Given below are density and effective electron mass of 10 crystals that contain gallium, as calculated with PBE using CP2K 2026.2.

```json
[
  {"crystal": "GaInBi2O6", "structure": "R3", "density (g/cm³)": 8.005, "electron mass (mₑ)": 0.447},
  {"crystal": "LuGaAg2O4", "structure": "P-1", "density (g/cm³)": 7.592, "electron mass (mₑ)": 0.360},
  {"crystal": "GaInBN3", "structure": "P3m1", "density (g/cm³)": 5.822, "electron mass (mₑ)": 0.152},
  {"crystal": "AlGaInN3", "structure": "Cm", "density (g/cm³)": 5.477, "electron mass (mₑ)": 0.152},
  {"crystal": "AlGaCu2O4", "structure": "P-3m1", "density (g/cm³)": 5.475, "electron mass (mₑ)": 0.518},
  {"crystal": "MgGa2O4", "structure": "spinel", "density (g/cm³)": 4.934, "electron mass (mₑ)": 0.268},
  {"crystal": "Ga4As3P", "structure": "I-42m", "density (g/cm³)": 4.799, "electron mass (mₑ)": 0.026},
  {"crystal": "CsKGaAgF6", "structure": "F-43m", "density (g/cm³)": 4.425, "electron mass (mₑ)": 0.466},
  {"crystal": "Al2GaAs3", "structure": "Cm", "density (g/cm³)": 4.065, "electron mass (mₑ)": 0.076},
  {"crystal": "CaAlGa3O7", "structure": "P1", "density (g/cm³)": 3.875, "electron mass (mₑ)": 0.379}
]
```

Knowing the effective electron mass of a crystal here says little about its density.